# Data on crystals of space group P4/mmm: elastic constant C13, Debye temperature and elastic constant C44

Below are the elastic constant C13, Debye temperature and elastic constant C44 of 12 crystals of space group P4/mmm. All values come from r2SCAN calculations run in GPAW.

| crystal | C13 (GPa) | elastic Debye temperature (K) | C44 (GPa) |
|---|---|---|---|
| NaPb | 16.1 | 163.94 | 14.37 |
| HgCdTe2 | 33.7 | 176.40 | 18.02 |
| CsZn4AsP2 | 20.8 | 270.89 | 21.35 |
| GeSnS2 | 15.9 | 322.80 | 22.72 |
| TaNbSi2 | 49.7 | 391.76 | 39.57 |
| NbRu | 201.1 | 322.37 | 50.92 |
| MnGa2 | 51.9 | 385.19 | 53.28 |
| NbCu | 137.7 | 340.10 | 105.07 |
| HfAl | 84.8 | 345.24 | 107.10 |
| NbCoRu2 | 226.6 | 479.79 | 177.90 |
| HfTaC2 | 125.6 | 579.74 | 199.76 |
| CoRu2W | 253.7 | 487.94 | 225.34 |

At 579.74 K, the Debye temperature of HfTaC2 is the highest in the table. The lowest is that of NaPb, at 163.94 K. The Debye temperature and the elastic constant C44 tend to rise together: a higher Debye temperature usually goes with a higher elastic constant C44. TaNbSi2 and NbCu go against this tendency. The Debye temperature of TaNbSi2 is higher (391.76 K against 340.10 K), yet its elastic constant C44 is lower: 39.57 GPa against 105.07 GPa.